Computed effective electron mass and effective hole mass, crystals of two elements

Calculations with LDA in GPAW gave the effective electron mass and effective hole mass of the 15 crystals of two elements in this table. Structures: relaxed with PBE before the calculations reported here.

```
crystal	structure	electron mass (mₑ)	hole mass (mₑ)
Si3N4	P31c	0.710	1.393
Nb2O5	Pmm2	0.560	1.932
GeO2	P6_322	0.549	2.301
CaF2	Pnma	0.518	2.216
SrF2	Pnma	0.470	2.124
BP	R-3m	0.338	0.266
AlN	wurtzite	0.298	0.608
Si5Ge	P3m1	0.266	0.190
GaP	R-3m	0.247	0.191
MgS	P6_3mc	0.246	0.719
GaP	wurtzite	0.169	0.221
GaN	wurtzite	0.160	0.381
MgTe	P6_3mc	0.159	0.428
ZnS	P6_3mc	0.153	0.363
ZnTe	wurtzite	0.066	0.179
```

The effective electron mass ranges from 0.066 mₑ for ZnTe to 0.710 mₑ for Si3N4. Crystals with a larger effective hole mass mostly have a larger effective electron mass. An exception: MgTe has a larger effective hole mass than Si5Ge (0.428 mₑ against 0.190 mₑ), and still its effective electron mass of 0.159 mₑ is smaller than that of Si5Ge, 0.266 mₑ. Likewise, MgS has a larger effective hole mass than BP, 0.719 mₑ compared with 0.266 mₑ, and still its effective electron mass is smaller, 0.246 mₑ compared with 0.338 mₑ. The mean effective electron mass is 0.192 mₑ among the 3 crystals that contain gallium and 0.361 mₑ among the rest.